## Calculated mean nearest-neighbour distance and surface energy of films that contain sulfur

The table below lists the mean nearest-neighbour distance and surface energy of 10 films that contain sulfur, all calculated with PET-OMAD-S in UPET 0.3.1.

```
crystal,crystal structure,film,mean nearest-neighbour distance (Å),surface energy (J/m²)
TlBiS2(11-20),R-3m,6.1 Å,2.818,0.63
PbS(110),rock salt,8.3 Å,2.734,0.35
Pb5SeS4(100),Immm,4.3 Å,2.708,0.27
Hg2SeS(010),Cm,8.5 Å,2.509,0.16
MgSnSeS(11-20),R3m,3.9 Å,2.506,0.26
Cd2HgS3(11-20),P3m1,8.3 Å,2.468,0.34
CdZnS2(11-20),P3m1,7.9 Å,2.328,0.35
SrCu2SiS4(100),I-42m,6.1 Å,2.286,0.35
Ga2S3(010),Cc,6.3 Å,2.263,0.45
ZnS(110),zinc blende,3.8 Å,2.239,0.42
```

We see no clear connection between the mean nearest-neighbour distance and the surface energy in these crystals. No crystal in the table has a mean nearest-neighbour distance above that of TlBiS2(11-20) (2.818 Å) or below that of ZnS(110) (2.239 Å).